## Computed maximum shift of a host atom and defect formation energy of point defects in crystals that contain silicon

This memo covers 9 point defects in crystals that contain silicon. For each one the table gives maximum shift of a host atom and defect formation energy, as calculated with PBEsol in GPAW.

```
crystal    crystal structure                                             defect  max. shift of a host atom (Å)  defect formation energy (eV)
Si3Ge2C                 P3m1                  Cu interstitial, cell of 25 atoms                          0.739                          0.77
SiGe                    C2/m         Ge vacancy (site 2 of 3), cell of 35 atoms                          0.467                          3.12
Si9Ge                     Cm         Si vacancy (site 9 of 9), cell of 29 atoms                          0.457                          3.15
SiGe2C                 P-4m2                 C-on-Si antisite, cell of 32 atoms                          0.276                          0.59
TiSi3C4                  R3m                  Cu interstitial, cell of 33 atoms                          0.141                          2.73
Si2GeC                  P3m1  Si-on-Ge antisite (site 1 of 2), cell of 32 atoms                          0.073                         −0.33
Si3Ge2                  C2/m                  Cu interstitial, cell of 31 atoms                          0.066                          1.49
Si3SnPbC3                  –         Sn-on-Pb antisite, sheet, cell of 32 atoms                          0.052                         −0.28
BaSrSi4                I-4m2                       Sr vacancy, cell of 29 atoms                          0.052                          3.73
```

We could not find any clear link between maximum shift of a host atom and defect formation energy in these results. For defect formation energy, the range runs from −0.33 eV for the Si-on-Ge antisite in Si2GeC up to 3.73 eV for the Sr vacancy in BaSrSi4.

All defects here are neutral. Energies refer to atoms exchanged with the pure elements.